## Net spin moment per atom and mean nearest-neighbour distance computed for crystals of three elements

What follows is a table of net spin moment per atom and mean nearest-neighbour distance for 11 crystals of three elements, computed with PBE in GPAW.

| crystal | structure | net moment per atom (μB) | mean nearest-neighbour distance (Å) |
|---|---|---|---|
| Mn2CdHg | Heusler | 0.0 | 2.84 |
| FeNiO3 | R-3 | 0.0 | 1.90 |
| Nb3Cr3Ga2 | Pmm2 | 0.1 | 2.46 |
| ZrTiN2 | P-6m2 | 0.1 | 2.20 |
| VNi2Sn | Heusler | 0.2 | 2.62 |
| Ti2CoCu | P4mm | 0.2 | 2.56 |
| NiCuIr | P3m1 | 0.2 | 2.55 |
| LaCo2As2 | I4/mmm | 0.3 | 2.53 |
| FeI3O9 | P6_3 | 0.4 | 1.89 |
| TaMnP | P4/nmm | 0.5 | 2.43 |
| CaMnCo10 | P6/mmm | 1.7 | 2.47 |

If you sort the crystals by mean nearest-neighbour distance, the net spin moment per atom jumps around without any clear trend.